Listed: density and mean nearest-neighbour distance of 13 crystals that contain germanium, computed with PET-OMat-S in UPET 0.3.1. The mean atomic mass column is fixed by composition and is not a result of the calculations.

```json
[
  {"crystal": "GeO2 (I4/mmm)", "mean atomic mass (u)": 34.88, "density (g/cm³)": 2.7, "mean nearest-neighbour distance (Å)": 1.734},
  {"crystal": "Ni2Pt2SiGe3 (Pm)", "mean atomic mass (u)": 94.19, "density (g/cm³)": 10.5, "mean nearest-neighbour distance (Å)": 2.404},
  {"crystal": "Si2GePbO8 (P3m1)", "mean atomic mass (u)": 38.67, "density (g/cm³)": 3.0, "mean nearest-neighbour distance (Å)": 1.671},
  {"crystal": "HfNiGe2 (Pmn2_1)", "mean atomic mass (u)": 95.61, "density (g/cm³)": 9.7, "mean nearest-neighbour distance (Å)": 2.492},
  {"crystal": "Ba2SiGe3 (C222_1)", "mean atomic mass (u)": 86.77, "density (g/cm³)": 5.1, "mean nearest-neighbour distance (Å)": 2.785},
  {"crystal": "Ca4GeN4 (P2_1/c)", "mean atomic mass (u)": 32.11, "density (g/cm³)": 3.4, "mean nearest-neighbour distance (Å)": 2.135},
  {"crystal": "NiPt3SiGe3 (Pm)", "mean atomic mass (u)": 111.24, "density (g/cm³)": 11.7, "mean nearest-neighbour distance (Å)": 2.444},
  {"crystal": "SiGe7 (Amm2)", "mean atomic mass (u)": 67.06, "density (g/cm³)": 4.8, "mean nearest-neighbour distance (Å)": 2.462},
  {"crystal": "Si3Ge3SnC (Pm)", "mean atomic mass (u)": 54.11, "density (g/cm³)": 4.4, "mean nearest-neighbour distance (Å)": 2.216},
  {"crystal": "GeSn3O8 (Pmmm)", "mean atomic mass (u)": 46.40, "density (g/cm³)": 6.4, "mean nearest-neighbour distance (Å)": 2.024},
  {"crystal": "CdAu2Pt2Ge (P-6m2)", "mean atomic mass (u)": 161.52, "density (g/cm³)": 15.4, "mean nearest-neighbour distance (Å)": 2.722},
  {"crystal": "YCo2Ge2 (I4/mmm)", "mean atomic mass (u)": 70.41, "density (g/cm³)": 7.4, "mean nearest-neighbour distance (Å)": 2.484},
  {"crystal": "Ta2ZnGe (Pmmm)", "mean atomic mass (u)": 124.98, "density (g/cm³)": 12.6, "mean nearest-neighbour distance (Å)": 2.852}
]
```

A higher mean atomic mass mostly goes with a larger mean nearest-neighbour distance here. The trend is not followed by NiPt3SiGe3 and Ba2SiGe3. The mean atomic mass of NiPt3SiGe3 is higher (111.24 u, against 86.77 u for Ba2SiGe3), while the mean nearest-neighbour distance of NiPt3SiGe3, at 2.444 Å, is smaller than the 2.785 Å of Ba2SiGe3.